## Crystals that contain germanium and their calculated density and formation energy

The following table gives density and formation energy for 13 crystals that contain germanium. The values were obtained from PBE calculations performed with VASP. PBE usually gives volumes slightly larger than measured ones, and therefore densities that are slightly too low.

```
crystal         structure  density (g/cm³)  formation energy (eV/atom)
ZrHfGe2O8              Pm              6.3                      −2.491
Mg2GeO4             P-3m1              3.9                      −2.296
ScNbGe2O6            Amm2              4.5                      −2.242
HfTiSiGe             Pmm2              8.0                      −0.446
Li7Ge2               Cmmm              2.4                      −0.329
Ca2Hg3Ge             R-3m              8.2                      −0.297
YMn6SiGe2Sn3        P-6m2              7.6                      −0.241
TaNbSiGe             Pmmm              9.5                      −0.201
FeCo2Ge           Heusler              8.7                      −0.164
Si6GeSn                P1              3.3                       0.083
W2SiGeTe8            Pmmm              7.1                       0.295
TiGe          zinc blende              4.0                       0.420
Ge5C3                Pmm2              5.7                       0.519
```

No clear relation between density and formation energy is evident in this table. The highest formation energy in the table belongs to Ge5C3 (0.519 eV/atom). The lowest belongs to ZrHfGe2O8 (−2.491 eV/atom). Of the crystals listed, 3 contain oxygen. Their mean formation energy is −2.343 eV/atom, while that of the others is −0.036 eV/atom.